Computed volume per atom and maximum atomic spin moment for crystals that contain manganese

The table below lists the volume per atom and maximum atomic spin moment of 9 crystals that contain manganese. All values were calculated with r2SCAN in VASP.

| crystal | structure | volume per atom (Å³) | max. spin moment of an atom (μB) |
|---|---|---|---|
| Mn3Fe3Sb2P | P-6 | 14.64 | 3.45 |
| LuMn2Si2 | I4/mmm | 15.24 | 2.42 |
| MnSeO3 | Pnma | 12.31 | 4.57 |
| MnGaPt2 | Heusler | 14.80 | 4.02 |
| Mn4Pt5 | I4/mmm | 15.10 | 4.07 |
| Ti2MnO4 | spinel | 11.23 | 4.33 |
| Mn2CdSe2S | Imm2 | 25.58 | 4.45 |
| CaMnO3 | Pnma | 10.36 | 2.78 |
| MnRu | Imma | 13.75 | 3.63 |

The volume per atom was largest for Mn2CdSe2S, at 25.58 Å³, and smallest for CaMnO3, at 10.36 Å³. Within this set of crystals, the maximum atomic spin moment and the volume per atom showed no clear connection.